Computed minimum direct gap, ionisation energy and electron affinity for a set of films that contain nitrogen

For 16 films that contain nitrogen, the minimum direct gap, ionisation energy and electron affinity listed here were calculated with PW91, using SIESTA 5.4.2. The structures used here had been relaxed beforehand with PBEsol.

```
crystal        crystal structure                     film  minimum direct gap (eV)  ionisation energy (eV)  electron affinity (eV)
Y2ScGaN4(010)                 Cm                    6.5 Å                      1.4                   2.939                   1.540
YSc4N5(110)               I4/mmm                    4.6 Å                      0.3                   2.760                   2.485
YSc2InN4(100)              I-4m2                   11.6 Å                      1.0                   3.498                   2.499
AlBN2(11-20)                 R3m                    7.1 Å                      2.3                   4.821                   2.842
Al2PN(11-20)                P3m1                    3.5 Å                      2.7                   5.655                   3.039
Sc3Ga2N5(100)               C2/m                   18.0 Å                      1.0                   4.084                   3.184
TiSiN2O(010)                  Cc                    8.7 Å                      1.7                   4.977                   3.259
MgGeN2(100)               Pna2_1                    8.3 Å                      1.4                   4.643                   3.264
Al5Ga2N7(110)                  –  11 Å, Ga at the surface                      2.6                   5.923                   3.431
Si2N2O(010)               Cmc2_1                    5.5 Å                      2.8                   6.400                   3.715
Si4PN3O2(110)                  –    9 Å, P at the surface                      1.9                   5.703                   3.843
AlIn2N3(100)              Cmc2_1                   10.2 Å                      1.0                   5.102                   4.122
GaInN2(010)               Pmc2_1                   17.5 Å                      0.6                   5.013                   4.437
B2PN(11-20)                  R3m                    7.2 Å                      0.8                   4.944                   4.750
Ge3N4(0001)               P6_3/m                    7.7 Å                      0.7                   5.824                   5.104
Al5B2N7(110)                   –   11 Å, B at the surface                      1.4                   6.489                   5.249
```

With 5.249 eV, Al5B2N7(110) has the largest electron affinity in the table, and Y2ScGaN4(010) has the smallest, at 1.540 eV. A larger electron affinity is, for the most part, accompanied by a higher ionisation energy. Against this tendency, B2PN(11-20) has a larger electron affinity than Al5Ga2N7(110) (4.750 eV against 3.431 eV) but a lower ionisation energy (4.944 eV against 5.923 eV). Among the 3 crystals that contain yttrium, the mean electron affinity is 2.175 eV, compared with 3.865 eV for the remaining ones.